Here we turn to 11 crystals of three elements. Their elastic constant C12 and Young's modulus, as listed in the table, come from calculations with r2SCAN+D3(BJ)-ATM performed in the unnamed plane-wave code.

| crystal | C12 (GPa) | Young's modulus (GPa) |
|---|---|---|
| SnSeS (P3m1) | 32 | 50.0 |
| Mg2SeS (P-4m2) | 31 | 51.4 |
| ZnCdSe2 (P-4m2) | 33 | 56.0 |
| SnSiO4 (F-43m) | 110 | 67.6 |
| MoTeSe (R3m) | 38 | 72.5 |
| WSeS (P-6m2) | 50 | 94.2 |
| Al3AsP2 (P3m1) | 55 | 124.9 |
| Mg2SnO4 (spinel) | 134 | 190.3 |
| LiAlO2 (R-3m) | 94 | 287.2 |
| Ge3Sn3N8 (R-3m) | 115 | 350.9 |
| TaNbN2 (P-6m2) | 231 | 564.0 |

A higher elastic constant C12 generally goes along with a higher Young's modulus in this table. The tendency is not without exceptions. Thus SnSiO4 has a higher elastic constant C12 than WSeS (110 GPa against 50 GPa), yet its Young's modulus is lower: 67.6 GPa compared with 94.2 GPa. A mean elastic constant C12 of 37 GPa holds for the 5 crystals that contain selenium, and one of 123 GPa for all other entries.